The values below are calculated with PBEsol in VASP and cover the Fermi velocity, density of states near the Fermi level and mean nearest-neighbour distance of 10 crystals that contain nitrogen. The mean atomic mass follows from the formula alone and is not a result of the calculations.

```
crystal,mean Fermi velocity (×10⁵ m/s),mean atomic mass (u),DOS within 0.2 eV of the Fermi level (states/eV per atom),mean nearest-neighbour distance (Å)
Na3N (ReO3 type),1.27,20.74,0.700,2.353
Fe2NF (R3m),1.76,36.17,0.662,1.851
TiNbN2 (P3m1),2.95,42.20,0.678,1.958
CrN (WC type),3.45,33.00,0.664,2.001
ZrNbN2 (P-3m1),4.05,53.04,0.495,2.243
Mo2N (CdI2 type),4.52,68.64,0.736,2.126
Zr2SeN (R-3m),4.81,68.86,0.434,2.404
AlTlPN (R3m),5.73,69.09,0.376,2.177
HfCrN2 (P4/mmm),6.09,64.62,0.333,2.159
ZrTaCN (P4/mmm),8.90,74.55,0.320,2.235
```

The data show a broad trend in which the Fermi velocity is lower where the density of states near the Fermi level is higher. Compared with Fe2NF, Mo2N has a higher density of states near the Fermi level (0.736 states/eV per atom against 0.662 states/eV per atom) but a higher Fermi velocity (4.52 ×10⁵ m/s against 1.76 ×10⁵ m/s), contrary to the trend. With 0.736 states/eV per atom, Mo2N tops the table in density of states near the Fermi level, and ZrTaCN comes last with 0.320 states/eV per atom.